Calculations with PBEsol in VASP 6.6.1 supply the density of states near the Fermi level and substitution energy of 6 sodium-doped crystals, and these values make up the table below.

| crystal | crystal structure | defect | DOS within 0.4 eV of the Fermi level (states/eV per atom) | substitution energy (eV) |
|---|---|---|---|---|
| ZrHfCN | P3m1 | Na-doped, cell of 36 atoms | 0.314 | 5.1 |
| Zr2V3Fe | R-3m | Na-doped, cell of 24 atoms | 1.114 | 3.8 |
| Ta | bcc | Na-doped, cell of 32 atoms | 1.259 | 3.6 |
| ZrHfN2 | P-6m2 | Na-doped, cell of 36 atoms | 0.256 | 3.4 |
| Ca3NbO4 | Pm-3m | Na-doped, cell of 32 atoms | 0.378 | 1.5 |
| LiCo2O4 | Imma | Na-doped, cell of 28 atoms | 0.601 | 1.5 |

The density of states near the Fermi level is highest for Na-doped Ta, which reaches 1.259 states/eV per atom, and lowest for Na-doped ZrHfN2, which has 0.256 states/eV per atom. In this table, the substitution energy and the density of states near the Fermi level show no clear relation to each other.